# Calculated Young's modulus and elastic constant C33 of crystals of space group P4mm

This table covers 11 crystals of space group P4mm. For each, it gives the Young's modulus and elastic constant C33, calculated with PET-OMat-S in UPET.

```
crystal     Young's modulus (GPa)  C33 (GPa)
ZrMnInAu                    54.39        129
Mn3Rh3Sn2                  132.12        142
Y3Ti3Al2C2                 150.87        172
ZnFeCuMo                   155.51        189
Ti2CuRu                    161.15        209
Ni3PdPt4                   196.47        260
Ta2CuRu                    197.62        273
Al3Co3CuPt                 205.02        224
CoNiPdPt                   215.37        226
Al3CoPtRu                  225.26        320
Nb3Mo3CN5                  266.39        573
```

- For elastic constant C33, Nb3Mo3CN5 stands at the top with 573 GPa. ZrMnInAu stands at the bottom with 129 GPa.
- In most cases, a higher Young's modulus goes with a higher elastic constant C33.
- Compare Al3Co3CuPt with Ni3PdPt4. The Young's modulus of Al3Co3CuPt is higher, at 205.02 GPa against 196.47 GPa. But its elastic constant C33 is lower, at 224 GPa against 260 GPa.